Using UPET and the PET-OMAD-S method, we computed the maximum shift of a host atom and defect formation energy for 8 point defects in crystals that contain sulfur, and the table gathers them in one place.

| crystal | crystal structure | defect | max. shift of a host atom (Å) | defect formation energy (eV) |
|---|---|---|---|---|
| CuS2 | Pa-3 | Cu vacancy, cell of 23 atoms | 0.07 | 0.5 |
| Zn3Hg2S5 | R3m | Hg-on-Zn antisite (site 2 of 3), cell of 30 atoms | 0.17 | 1.2 |
| MgCdS2 | P3m1 | S interstitial, cell of 37 atoms | 1.06 | 1.3 |
| Zn2GaCuS4 | I-42m | Ga-on-Cu antisite, cell of 32 atoms | 0.32 | 1.8 |
| Sn4Se3S5 | R3m | S-on-Sn antisite (next to 3 S and 3 Se), cell of 24 atoms | 0.15 | 2.3 |
| PtS | P4_2/mmc | Pt interstitial, +1.5% biaxial strain in the (001) plane, cell of 33 atoms | 1.23 | 2.7 |
| Zn5Se2S3 | R3m | S vacancy (site 1 of 3), cell of 29 atoms | 0.68 | 3.6 |
| PdPtS4 | – | Pt vacancy, sheet, cell of 35 atoms | 1.39 | 4.3 |

The defect formation energy and the maximum shift of a host atom are broadly linked, in that crystals with a higher defect formation energy mostly show a larger maximum shift of a host atom. Compare the S-on-Sn antisite in Sn4Se3S5 and the S interstitial in MgCdS2: the defect formation energy is higher for the S-on-Sn antisite in Sn4Se3S5 (2.3 eV, against 1.3 eV), while the maximum shift of a host atom is smaller (0.15 Å, against 1.06 Å). The maximum shift of a host atom ranges from 0.07 Å for the Cu vacancy in CuS2 up to 1.39 Å for the Pt vacancy in PdPtS4. The defects are neutral, and the energies listed assume that atoms are exchanged with the pure elements.